Calculated electron affinity and band gap across films that contain oxygen

Below are calculated electron affinity and band gap for 11 films that contain oxygen. The calculations used revPBE and ran in Quantum ESPRESSO 7.5. The structures themselves were not relaxed here. That was done before, with PBEsol.

```
crystal         crystal structure    film  electron affinity (eV)  band gap (eV)
ZnCdO2(010)                Pmc2_1  18.0 Å                    4.99           0.38
Ta2O5(010)                   Pmmn  19.5 Å                    4.42           1.03
In2O3(0001)                  R-3c  14.6 Å                    4.85           1.39
Bi2SeO2(101)               I4/mmm  11.1 Å                    2.98           1.44
SiO2(001)                  rutile   6.7 Å                    4.25           2.46
HfTiO4(001)               P-42_1m  18.5 Å                    2.35           2.50
ZrTiPb2O6(010)               Amm2  16.0 Å                    2.76           2.55
YVO4(110)                I4_1/amd  10.1 Å                    4.59           2.83
HfO2(100)                P4_2/nmc   8.9 Å                    1.73           3.14
LaTaO4(001)                  C2/m  14.2 Å                    2.41           3.60
AlHO2(010)                   Pnma   7.1 Å                    2.33           4.04
```

There is a clear trend. A larger band gap tends to come with a smaller electron affinity. A few crystals may break it. The tendency does not hold for YVO4(110) and Bi2SeO2(101). With 2.83 eV against 1.44 eV, YVO4(110) has the larger band gap, but with 4.59 eV against 2.98 eV, its electron affinity is larger. The band gap ranges from 0.38 eV for ZnCdO2(010) up to 4.04 eV for AlHO2(010).